For 10 point defects in crystals that contain copper, the table gives the change in volume per atom and maximum gap near the Fermi level. The calculations used PBEsol as implemented in VASP 6.6.1.

| crystal | crystal structure | defect | change in volume (%) | max. gap near the Fermi level (eV) |
|---|---|---|---|---|
| Cu2ZnSnS4 | I-4 | Ru-doped, cell of 40 atoms | 0.1 | 0.2 |
| Cu2ZnSnSe4 | I-4 | Cd-doped, +2.4% biaxial strain in the (001) plane, cell of 32 atoms | 2.1 | 0.2 |
| Cu3AgBr2Cl2 | Pm | 25% Te | 1.3 | 0.2 |
| CsCuO | Cmcm | Pb-doped, cell of 36 atoms | 2.4 | 0.4 |
| Cu2O | Pn-3m | Pb-doped, cell of 24 atoms | 5.1 | 0.6 |
| ZnCu2GeS4 | I-4 | Si-doped, cell of 32 atoms | -0.8 | 0.8 |
| NbCu3S4 | P-43m | Co-doped, cell of 32 atoms | -0.6 | 0.8 |
| CuI | zinc blende | Se-doped, cell of 32 atoms | -1.8 | 1.2 |
| CuCSN | P6_3mc | O-doped, cell of 32 atoms | -0.3 | 1.4 |
| LiCu3I4 | P-43m | Se-doped, cell of 32 atoms | -1.7 | 1.6 |

The mean maximum gap near the Fermi level is 0.4 eV over the 3 crystals that contain zinc and 0.9 eV over the remaining ones. In general, a larger change in volume per atom goes with a smaller maximum gap near the Fermi level, with some exceptions. For Pb-doped Cu2O and Ru-doped Cu2ZnSnS4 the order is not as expected. Pb-doped Cu2O has a larger change in volume per atom (5.1 % against 0.1 %) and a larger maximum gap near the Fermi level (0.6 eV against 0.2 eV). Pb-doped CsCuO and Cu3AgBr2Cl2 with 25% Te likewise depart from the trend. Of the two, Pb-doped CsCuO has the larger change in volume per atom (2.4 % and 1.3 %). The maximum gap near the Fermi level of Pb-doped CsCuO (0.4 eV) is nonetheless larger than that of Cu3AgBr2Cl2 with 25% Te (0.2 eV).